Listed are 6 crystals of space group Pmm2 that contain molybdenum with their densities of states near the Fermi level, as calculated by r2SCAN in VASP 6.6.1. The geometries were taken from an earlier relaxation with PBEsol. The mean atomic mass follows directly from the formula of each crystal and is not a calculated result.

| crystal | DOS within 0.2 eV of the Fermi level (states/eV per atom) | mean atomic mass (u) |
|---|---|---|
| TaMoCN | 0.100 | 75.7 |
| TaCr2MoN4 | 0.473 | 54.6 |
| NbCr2MoN4 | 0.480 | 43.6 |
| VCr2MoN4 | 0.508 | 38.4 |
| ScGa2Mo | 0.591 | 70.1 |
| Nb3AlPtMo3 | 1.052 | 98.6 |

The density of states near the Fermi level is highest for Nb3AlPtMo3, with 1.052 states/eV per atom, and lowest for TaMoCN, with 0.100 states/eV per atom. A clear connection between the density of states near the Fermi level and the mean atomic mass is not apparent in these data. A steady decrease of the density of states near the Fermi level is seen when one element is replaced by the next in its group: VCr2MoN4 0.508 states/eV per atom, NbCr2MoN4 0.480 states/eV per atom, TaCr2MoN4 0.473 states/eV per atom.